What follows is a table of 13 antimony-doped crystals. For each, the change in volume per atom, density of states near the Fermi level, substitution energy and distance to the site's neighbours come from calculations with PBEsol, carried out in VASP.

| crystal | crystal structure | defect | change in volume (%) | DOS within 0.4 eV of the Fermi level (states/eV per atom) | substitution energy (eV) | mean distance to neighbours (Å) |
|---|---|---|---|---|---|---|
| VWN2 | Pmm2 | Sb-doped, cell of 32 atoms | 2.58 | 0.431 | 4.46 | 2.301 |
| WMoN2 | Pmm2 | Sb-doped, cell of 32 atoms | 3.02 | 0.479 | 3.18 | 2.368 |
| CoNi3Si2 | Pmc2_1 | Sb-doped, cell of 24 atoms | 3.68 | 0.516 | 2.18 | 2.505 |
| Pt2Si | P31m | Sb-doped, cell of 27 atoms | 3.03 | 0.153 | 2.16 | 2.651 |
| GeFe2O4 | spinel | Sb-doped, cell of 28 atoms | 3.75 | 0.503 | 1.81 | 2.059 |
| TiSi | Cmmm | Sb-doped, cell of 32 atoms | 2.81 | 0.625 | 1.14 | 2.845 |
| HfSnTe2S2 | Imma | Sb-doped, cell of 24 atoms | -1.05 | 0.335 | 1.11 | 2.959 |
| LaAu2Si2 | I4/mmm | Sb-doped, −1% biaxial strain in the (001) plane, cell of 25 atoms | 1.81 | 0.253 | 0.65 | 2.757 |
| Si7Ge | R3 | Sb-doped, cell of 32 atoms | 1.29 | 0.193 | 0.56 | 2.608 |
| SrSi2 | CdI2 type | Sb-doped, cell of 27 atoms | 2.39 | 0.263 | 0.51 | 2.653 |
| Cu3AsSe4 | I-42m | Sb-doped, cell of 32 atoms | 1.35 | 0.387 | -0.20 | 2.604 |
| Pt3Pb | Cu3Au type | Sb-doped, cell of 32 atoms | -0.37 | 0.367 | -0.31 | 2.842 |
| RuO2 | P4_2/mnm | Sb-doped, cell of 24 atoms | 2.21 | 0.606 | -0.66 | 2.018 |

There is a general tendency in the table for a higher substitution energy to go along with a larger change in volume per atom. One exception is Sb-doped HfSnTe2S2. Its substitution energy of 1.11 eV is higher than the -0.66 eV of Sb-doped RuO2, but its change in volume per atom, at -1.05 %, is smaller than that of Sb-doped RuO2, at 2.21 %. Likewise, when Sb-doped VWN2 is compared with Sb-doped GeFe2O4, the substitution energy is higher for Sb-doped VWN2 (4.46 eV, against 1.81 eV for Sb-doped GeFe2O4), but the change in volume per atom of Sb-doped VWN2 is smaller than that of Sb-doped GeFe2O4, with 2.58 % against 3.75 %.